# Results for films with (111) faces: work function and mean nearest-neighbour distance

This memo covers 12 films with (111) faces. For each, work function and mean nearest-neighbour distance were calculated with PBEsol, using GPAW.

| crystal | crystal structure | film | work function (eV) | mean nearest-neighbour distance (Å) |
|---|---|---|---|---|
| Au(111) | fcc | 9.4 Å | 5.276 | 2.89 |
| Ga2Au(111) | antifluorite | 10.5 Å | 4.326 | 2.64 |
| Pd(111) | fcc | 4.5 Å | 5.359 | 2.74 |
| Cu3Sb2(111) | – | 10 Å, Sb at the surface | 3.591 | 2.52 |
| Sn(111) | – | 8 Å, Sn at the surface | 3.722 | 3.16 |
| Cd(111) | fcc | 7.6 Å | 4.170 | 3.08 |
| NbCo3(111) | Cu3Au type | 6.2 Å | 5.012 | 2.49 |
| Pd3Sn(111) | Cu3Au type | 6.9 Å | 4.833 | 2.78 |
| Nb3Sn(111) | Cu3Au type | 9.6 Å | 4.627 | 2.85 |
| Ru(111) | – | 11 Å, Ru at the surface | 5.047 | 2.60 |
| Ag(111) | fcc | 14.0 Å | 4.566 | 2.85 |
| Cs2GeI6(111) | Fm-3m | 6.5 Å | 5.549 | 3.02 |

The mean nearest-neighbour distance of Sn(111) is the largest in the set (3.16 Å). The mean nearest-neighbour distance of NbCo3(111) is the smallest (2.49 Å). In this table the work function and the mean nearest-neighbour distance show no clear relation.